Band gap, effective electron mass and effective hole mass in a set of crystals that contain cadmium

This entry holds the band gap, effective electron mass and effective hole mass of 18 crystals that contain cadmium, as calculated with PBE in VASP. The mean atomic mass column comes from the formulas, not from the calculations.

```
crystal         structure  mean atomic mass (u)  band gap (eV)  electron mass (mₑ)  hole mass (mₑ)
MgAl4CdS8           F-43m                 35.79            2.5               0.448           0.858
Zn6BeCdS8           P-42m                 48.14            2.1               0.185           0.413
Cs2CdFeSi6N6        Fm-3m                 42.91            1.7               0.824           0.893
Mg3Zn2Cd3Se3S5         Cm                 58.63            1.6               0.166           0.538
MgZn2CdSe2S2        P-42m                 61.19            1.5               0.142           0.374
HfTiCd2O6            I4/m                 54.72            1.4               0.291           2.493
ScInCdO4              R3m                 48.03            1.2               0.236           2.255
Cd2SiGeN4              Pc                 47.70            1.2               0.202           1.152
ScInCdSe4            P222                 84.01            1.1               0.273           1.282
Rb2CdSnI6            P4/m                116.35            1.0               0.483           0.324
Zn2CdSe3           Cmc2_1                 80.01            0.9               0.080           0.228
BeCd2HgTe4             Pm                118.10            0.6               0.065           0.143
Cd6Te5S                Cm                112.04            0.4               0.059           0.156
Cd4CCl4            I4/mmm                 67.05            0.4               0.116           1.435
Zn6CdO7              Imm2                 44.05            0.4               0.084           0.255
MgZnCd2O4            P3m1                 47.31            0.4               0.111           0.332
Zn5CdO6              Pmm2                 44.61            0.4               0.078           0.237
MgIn4CdSe8          F-43m                 87.70            0.3               0.051           0.892
```

- Cs2CdFeSi6N6 has the largest effective electron mass here, at 0.824 mₑ, and MgIn4CdSe8 the smallest, at 0.051 mₑ.
- In most pairs of crystals, the one with the larger band gap also has the larger effective electron mass.
- For Zn6BeCdS8 and Rb2CdSnI6 the order is different: Zn6BeCdS8 has the larger band gap (2.1 eV versus 1.0 eV), while its effective electron mass (0.185 mₑ) is smaller than that of Rb2CdSnI6 (0.483 mₑ).